## Volume per atom and net spin moment per atom for a set of crystals of four elements

This table gives the volume per atom and net spin moment per atom for 7 crystals of four elements. The values come from calculations with PBE+U, done in VASP 6.6.1.

```
crystal              volume per atom (Å³)  net moment per atom (μB)
Li7Mn2Co3O12 (C2/m)                  8.35                      0.25
Nb2Mn2Ni2O9 (P-3c1)                 11.50                      0.00
Mn4Al2In3O14 (P321)                 11.83                      0.65
MnCuAgO3 (Pnna)                     12.09                      0.50
MnCoBi2O6 (C2/c)                    12.26                      0.60
VSbO2F2 (C2/c)                      14.04                      0.00
RbZrCoF7 (Cmcm)                     15.04                      0.30
```

In this table, the net spin moment per atom and the volume per atom show no clear relation.